Table of densities for crystals that contain silver

We look at 9 crystals that contain silver in this table. The densities were calculated with PET-OMat-S, using UPET. The column for mean atomic mass needs no calculation. The formula gives it directly.

```
crystal,density (g/cm³),mean atomic mass (u)
VAgSe2 (R-3m),6.6,79.2
MgAg2 (P6_3/mmc),6.7,80.0
Ni3Ag3Mo2 (Pm),9.8,86.4
Y2MgAg2Sn (P3m1),6.1,89.4
CuAgRu (I4mm),10.4,90.8
InAg6Si (P4/mmm),9.1,98.8
In4CuAg (I422),8.0,105.1
AgW (R-3m),14.5,145.9
In2AgAu3 (C2/m),12.8,154.7
```

The density spans a range from 6.1 g/cm³ for Y2MgAg2Sn to 14.5 g/cm³ for AgW. Compare the density with the mean atomic mass. On the whole, a higher density comes with a higher mean atomic mass.

Take MgAg2 and Y2MgAg2Sn. The density of MgAg2 is higher, 6.7 g/cm³ against 6.1 g/cm³. But its mean atomic mass is lower, 80.0 u against 89.4 u. The crystal Y2MgAg2Sn has heavier atoms than MgAg2, yet a lower density. The reason is space. Each atom in Y2MgAg2Sn has a volume of 24.25 Å³, while in MgAg2 it is 19.76 Å³.